The table below lists the maximum atomic spin moment and gap between filled and empty levels of 6 point defects in crystals that contain titanium, calculated with revTPSS in VASP. Structural relaxation was carried out separately, with PBEsol, prior to these calculations.

```
crystal    crystal structure                                                               defect  max. spin moment of an atom (μB)  gap between filled and empty levels (eV)
HfTiO4                Pmc2_1                                           In-doped, cell of 24 atoms                              0.32                                     0.164
Zr2HfTiO8              P-42m                                           La-doped, cell of 24 atoms                              0.12                                     0.000
ZrTiO4                 I-4m2  Zr vacancy, −1% biaxial strain in the (001) plane, cell of 29 atoms                              0.90                                     0.000
BaTi2PbO6               Pmm2                                                              8.33% N                              0.51                                     0.323
HfTiPb2O6                R3m                                                               25% Ag                              0.34                                     0.192
TiO2                      C2                                           Cl-doped, cell of 24 atoms                              0.37                                     0.332
```

I see no clear relation between the gap between filled and empty levels and the maximum atomic spin moment in this table.